**Maximum shift of a host atom, defect formation energy and outward shift of the neighbours of iridium vacancies**

The maximum shift of a host atom, defect formation energy and outward shift of the neighbours given here for 20 iridium vacancies were obtained by calculation, using PET-OMAD-S as implemented in UPET.

```
crystal    crystal structure                                                                              defect  max. shift of a host atom (Å)  defect formation energy (eV)  mean outward shift of neighbours (Å)
LaIrSi3                 I4mm                                                        Ir vacancy, cell of 44 atoms                          0.194                         3.518                                 -0.13
NbIrRu2               P4/mmm                                                        Ir vacancy, cell of 31 atoms                          0.017                         3.092                                 -0.01
IrO2                P4_2/mnm                                                        Ir vacancy, cell of 23 atoms                          0.130                         3.058                                  0.10
Nb3Ir                  Pm-3n                                                        Ir vacancy, cell of 31 atoms                          0.012                         2.853                                  0.01
CuIr2S4               spinel                                                        Ir vacancy, cell of 27 atoms                          0.175                         2.379                                  0.06
Ti5Ir6Mo                  Pm                                          Ir vacancy (site 4 of 6), cell of 23 atoms                          0.209                         2.352                                 -0.04
YIr2             cubic Laves                                                        Ir vacancy, cell of 23 atoms                          0.062                         2.320                                  0.02
SrCaIr3O8                R3m                                                        Ir vacancy, cell of 25 atoms                          0.345                         2.232                                  0.27
Ir                       fcc                                                        Ir vacancy, cell of 26 atoms                          0.025                         2.201                                 -0.02
PtIrSi2               P2_1/m                                                        Ir vacancy, cell of 31 atoms                          0.137                         2.143                                 -0.06
LiGa2Ir               I4/mmm               Ir vacancy, +1.5% biaxial strain in the (001) plane, cell of 31 atoms                          0.059                         1.641                                  0.00
Al2CuIr                 Pmmm                 Ir vacancy, −3% biaxial strain in the (100) plane, cell of 31 atoms                          0.109                         1.311                                 -0.05
Sr3Ir2O7                Ccce                                                        Ir vacancy, cell of 47 atoms                          0.710                         1.191                                  0.04
Cu7Ir                 P4/mmm                                                        Ir vacancy, cell of 31 atoms                          0.054                         1.172                                 -0.05
Zr2Ir                 I4/mcm                                                        Ir vacancy, cell of 23 atoms                          0.046                         1.032                                 -0.02
Ir2RuWO8                Cmmm                                                        Ir vacancy, cell of 23 atoms                          0.229                         0.929                                  0.15
LaIr3Ge2              P6/mmm                                                        Ir vacancy, cell of 35 atoms                          0.111                         0.924                                 -0.05
AlIr                    P3m1  Ir vacancy (site 2 of 4), −3% biaxial strain in the (0001) plane, cell of 31 atoms                          0.129                         0.717                                 -0.03
IrSn               NiAs type                                                        Ir vacancy, cell of 35 atoms                          0.074                         0.544                                 -0.03
Li2InIr                F-43m                                                        Ir vacancy, cell of 31 atoms                          0.092                         0.194                                  0.01
```

The outward shift of the neighbours does not follow the maximum shift of a host atom in any clear way here. The largest outward shift of the neighbours in the table belongs to the Ir vacancy in SrCaIr3O8, at 0.27 Å. The smallest belongs to the Ir vacancy in LaIrSi3, at -0.13 Å.

Defect energies are given for neutral defects, with atoms exchanged with the pure elements.